## The maximum atomic spin moment and maximum gap near the Fermi level of point defects in crystals that contain nitrogen from calculation

Calculated values of maximum atomic spin moment and maximum gap near the Fermi level for 8 point defects in crystals that contain nitrogen are collected in the table. All calculations used r2SCAN and were run in VASP. All structures were first relaxed with PBEsol and then used for these calculations.

| crystal | crystal structure | defect | max. spin moment of an atom (μB) | max. gap near the Fermi level (eV) |
|---|---|---|---|---|
| HfGe5N8 | I-4 | N vacancy (next to 2 Ge and 1 Hf), cell of 27 atoms | 0.1 | 0.8 |
| Si3Ge3N8 | Cc | N-on-Si antisite (site 1 of 3), cell of 28 atoms | 0.3 | 0.9 |
| Al2GaN3 | P3m1 | Al vacancy (site 1 of 2), cell of 23 atoms | 0.5 | 1.2 |
| Hf2SN2 | Immm | N interstitial, cell of 26 atoms | 0.3 | 1.7 |
| MgSiN2 | I-42d | N vacancy, cell of 31 atoms | 0.1 | 1.8 |
| Al3GaB2N6 | Cm | Pb-doped, cell of 36 atoms | 0.2 | 1.9 |
| Si3N4 | P31c | C-doped, cell of 28 atoms | 0.4 | 3.2 |
| AlN | wurtzite | Cd-doped, cell of 36 atoms | 0.1 | 4.0 |

Knowing the maximum gap near the Fermi level of a crystal in this set says little about its maximum atomic spin moment. At the top of the maximum gap near the Fermi level scale stands Cd-doped AlN with 4.0 eV, at the bottom the N vacancy in HfGe5N8 with 0.8 eV.